**Shear modulus, bulk modulus and mean nearest-neighbour distance for a set of crystals of three elements**

I calculated the shear modulus, bulk modulus and mean nearest-neighbour distance of 6 crystals of three elements with PBE, using Quantum ESPRESSO, and collected the results in the table below.

```
crystal,shear modulus (GPa),bulk modulus (GPa),mean nearest-neighbour distance (Å)
K2ReBr6 (Fm-3m),5.2,10.89,2.8059
Al4N3F3 (C2),84.6,139.00,1.8834
MgCdAg2 (Heusler),21.1,71.72,2.9061
SiGeS4 (I-4),15.9,21.42,2.1667
CaPdBr6 (R-3),8.9,20.02,2.5769
HfNiF6 (Fm-3m),35.2,88.85,2.0118
```

As a rule, the shear modulus is lower where the mean nearest-neighbour distance is larger, though not in every case. Compare MgCdAg2 with CaPdBr6. With 2.9061 Å against 2.5769 Å, MgCdAg2 has a larger mean nearest-neighbour distance, yet its shear modulus of 21.1 GPa is higher than the 8.9 GPa of CaPdBr6. I find the largest mean nearest-neighbour distance for MgCdAg2 (2.9061 Å) and the smallest mean nearest-neighbour distance for Al4N3F3 (1.8834 Å).